## Results for crystals that contain titanium: mean nearest-neighbour distance, minimum direct gap and density

We ran PBE+D3(BJ) calculations in the unnamed plane-wave code for 9 crystals that contain titanium, and the table shows the resulting mean nearest-neighbour distance, minimum direct gap and density. Mean atomic masses are taken from the formulas and are not part of the calculated output.

| crystal | mean atomic mass (u) | mean nearest-neighbour distance (Å) | minimum direct gap (eV) | density (g/cm³) |
|---|---|---|---|---|
| TiF4 (I4/mmm) | 24.77 | 1.854 | 3.06 | 3.18 |
| TiO2 (I4_1/amd) | 26.62 | 1.936 | 2.45 | 3.86 |
| Ti4BrN4Cl3 (Fmm2) | 36.15 | 2.159 | 0.60 | 3.53 |
| TiSnS4 (P-3m1) | 49.14 | 2.498 | 0.55 | 3.98 |
| TiSn2SeS5 (P3m1) | 58.28 | 2.546 | 0.22 | 4.46 |
| TiPtS4 (P2/m) | 61.86 | 2.408 | 0.37 | 5.64 |
| TiSn2Se3S3 (P3m1) | 68.71 | 2.579 | 0.33 | 5.03 |
| TiSn3Se4S4 (P3m1) | 70.68 | 2.595 | 0.36 | 5.10 |
| Zr3TiSe8 (Pmm2) | 79.44 | 2.562 | 0.48 | 5.29 |

Of all entries, TiF4 has the smallest mean nearest-neighbour distance and TiSn3Se4S4 the largest, at 1.854 Å and 2.595 Å respectively. Crystals with a higher mean atomic mass tend to have a larger mean nearest-neighbour distance as well, though not in every case. One exception is TiPtS4. Its mean atomic mass is higher than that of TiSnS4 (61.86 u against 49.14 u), yet its mean nearest-neighbour distance is smaller (2.408 Å against 2.498 Å).